For 8 films that contain tin I have computed the electron affinity, band gap and ionisation energy with r2SCAN, using VASP 6.6.1. The results are collected in the table below. Before these calculations, I relaxed the structures with a different method, PBEsol.

```
crystal	crystal structure	film	electron affinity (eV)	band gap (eV)	ionisation energy (eV)
SnTe(001)	rock salt	18.9 Å	3.610	0.4	4.03
MgSnO2(010)	P2_1/m	3.5 Å	2.737	2.2	4.90
SnPbSeS(11-20)	P3m1	6.2 Å	4.034	0.9	4.94
Zr3Sn3Se2S10(110)	–	8 Å, Se at the surface	5.274	1.0	6.27
Zn2GeSn2O8(100)	C2/m	5.2 Å	4.689	2.7	7.44
GeSnO4(010)	Cmmm	13.1 Å	6.364	1.4	7.78
SnSiO4(010)	Pc	10.7 Å	5.040	3.3	8.35
SnO2(100)	P4_2/mnm	4.8 Å	6.174	2.2	8.41
```

The largest electron affinity in the table belongs to GeSnO4(010) and the smallest to MgSnO2(010). On the whole, crystals with a higher ionisation energy also have a larger electron affinity, although the rule is not without exceptions. I note an exception in MgSnO2(010) and SnTe(001). Although MgSnO2(010) has a higher ionisation energy (4.90 eV) than SnTe(001) (4.03 eV), its electron affinity of 2.737 eV is smaller than the 3.610 eV found for SnTe(001).